## Crystals that contain thallium: formation energy, volume per atom and density

Below are formation energy, volume per atom and density for 10 crystals that contain thallium, as obtained from calculations with rev-vdW-DF2 in Quantum ESPRESSO. Mean atomic masses are derived from the formulas, not from the calculations.

```
crystal            formation energy (eV/atom)  mean atomic mass (u)  volume per atom (Å³)  density (g/cm³)
Tl2ICl (Amm2)                          −0.963                   143                35.526             6.67
TlI (rock salt)                        −0.861                   166                42.725             6.44
TlI (CsCl type)                        −0.850                   166                37.198             7.39
TlSbPF (R3m)                           −0.779                    94                23.796             6.56
TlAuI4 (P2_1/c)                        −0.499                   151                40.313             6.24
NbTl3P2Cl2 (Fmm2)                      −0.445                   105                29.702             5.86
Tl2SbBr (P-6m2)                        −0.289                   153                42.673             5.94
Li2MgTl (Heusler)                      −0.206                    61                19.150             5.26
Tl2SnTe3 (C2/m)                        −0.200                   152                35.441             7.11
TlAuH4 (Cmmm)                           0.334                    68                13.316             8.43
```

No clear relation between density and mean atomic mass is seen in this table. The density ranges from 5.26 g/cm³ for Li2MgTl to 8.43 g/cm³ for TlAuH4. NbTl3P2Cl2 and Tl2SbBr have nearly the same density (5.86 g/cm³ and 5.94 g/cm³) but clearly different mean atomic masses (105 u and 153 u).